Films that contain nickel: computed surface energy and mean nearest-neighbour distance

We calculated surface energy and mean nearest-neighbour distance for 10 films that contain nickel with MACE-MPA-0 in MACE 0.3.16, and the results are collected in the table below.

\begin{tabular}{lrrrr}
\hline
crystal & crystal structure & film & surface energy (J/m²) & mean nearest-neighbour distance (Å) \\
\hline
CoNi(001) & Pmmn & 8.5 Å & 3.2 & 2.4101 \\
Fe2Ni3(100) & C2/m & 7.1 Å & 2.5 & 2.4430 \\
FeNi3(111) & Cu3Au type & 6.1 Å & 2.1 & 2.4663 \\
CoNiCu(100) & I4mm & 4.9 Å & 2.0 & 2.3710 \\
NiPd(11-20) & R-3m & 4.0 Å & 1.7 & 2.5101 \\
Ni2Cu3(110) & I4/mmm & 3.5 Å & 1.7 & 2.4107 \\
Ni2SiGe(010) & P2\_1/m & 6.8 Å & 1.6 & 2.2896 \\
NiAs2(100) & Pnnm & 11.8 Å & 1.2 & 2.3334 \\
NiPdGe2(010) & P2\_1/m & 5.3 Å & 1.1 & 2.3872 \\
LuNiSb(110) & half-Heusler & 4.4 Å & 1.1 & 2.5581 \\
\hline
\end{tabular}

Of all the crystals listed, LuNiSb(110) has the largest mean nearest-neighbour distance (2.5581 Å) and Ni2SiGe(010) the smallest (2.2896 Å). Knowing the mean nearest-neighbour distance of a crystal here tells you little about its surface energy. CoNi(001) and Ni2Cu3(110) have nearly the same mean nearest-neighbour distance (2.4101 Å and 2.4107 Å), but their values for surface energy differ clearly: 3.2 J/m² against 1.7 J/m².